Using the chgnet package with CHGNet 0.3.0, mean nearest-neighbour distance and density were calculated for 7 crystals of space group C2/c. The table gives the results.

```
crystal  mean nearest-neighbour distance (Å)  density (g/cm³)
V2O5                                   1.734             4.02
SrAl4O7                                1.826             3.15
Nb2O5                                  1.880             4.91
Ta2O5                                  1.913             8.40
Ni4B3                                  1.967             7.44
LuTaO4                                 1.975             9.69
Ag2PbO2                                2.157             8.16
```

At 9.69 g/cm³, the density of LuTaO4 is the highest in the set, while SrAl4O7 sits at the bottom with 3.15 g/cm³. Sorting by density puts the crystals roughly, but not strictly, in order of rising mean nearest-neighbour distance. V2O5 and SrAl4O7 go against this: V2O5 has the higher density (4.02 g/cm³ against 3.15 g/cm³), yet its mean nearest-neighbour distance is smaller, 1.734 Å against 1.826 Å. Going down the group, with one element exchanged at each step, the density rises every time: V2O5 4.02 g/cm³, Nb2O5 4.91 g/cm³, Ta2O5 8.40 g/cm³.